## Computed transverse speed of sound and volume per atom for crystals of space group Fmmm that contain cobalt

Let me start with what is in the table: 13 crystals of space group Fmmm that contain cobalt and their transverse speed of sound and volume per atom, each value from a UPET calculation with PET-OMat-S.

| crystal | transverse speed of sound (km/s) | volume per atom (Å³) |
|---|---|---|
| TaAl2Co | 2.01 | 14.8 |
| MnCo2 | 2.50 | 11.3 |
| MnFe3Co2Ni2 | 2.70 | 11.6 |
| CoRuB | 2.81 | 10.1 |
| Co7Ir | 2.92 | 11.4 |
| MnFe4Co6Ni5 | 2.94 | 11.1 |
| Co7Pd | 3.02 | 11.5 |
| Co7Rh | 3.04 | 11.4 |
| Mn2Al3InCo2 | 3.05 | 13.2 |
| Hf3Co4Ni2Si6 | 3.17 | 13.4 |
| Fe3Co2 | 3.19 | 11.4 |
| Mn5Fe4Co6Ni | 3.46 | 11.0 |
| Mn2Fe3Co7 | 3.51 | 10.5 |

Of all the crystals here, TaAl2Co gives the largest volume per atom, 14.8 Å³, and CoRuB the smallest volume per atom, 10.1 Å³. There is no obvious connection in this table between the transverse speed of sound of a crystal and its volume per atom.